Gap between filled and empty levels and defect formation energy in a set of zinc interstitials

This table covers 9 zinc interstitials. For each crystal it gives the gap between filled and empty levels and defect formation energy. The values come from calculations with PBE, run in VASP 6.6.1.

```
crystal	crystal structure	defect	gap between filled and empty levels (eV)	defect formation energy (eV)
Zn3AlGaO6	R3m	Zn interstitial, cell of 34 atoms	1.178	3.34
ZnS	zinc blende	Zn interstitial, cell of 33 atoms	0.744	3.73
ZnSiN2	P3m1	Zn interstitial, cell of 37 atoms	0.706	5.39
MgZn2Te3	Pmm2	Zn interstitial, cell of 25 atoms	0.396	1.63
Zn3SeS2	Cm	Zn interstitial, +1.2% biaxial strain in the (11-20) plane, cell of 25 atoms	0.044	2.93
MgZn4O5	R3m	Zn interstitial, cell of 31 atoms	0.000	3.49
MnZnS2	Cm	Zn interstitial, cell of 33 atoms	0.000	1.97
Zn2SeS	P-4m2	Zn interstitial, cell of 33 atoms	0.000	3.11
MgZn2O3	P3m1	Zn interstitial, +0.75% biaxial strain in the (0001) plane, cell of 25 atoms	0.000	3.84
```

Sorting these crystals by gap between filled and empty levels gives no clear pattern in the defect formation energy.

All defects here carry no charge. The energies refer to exchanging atoms with the pure elements.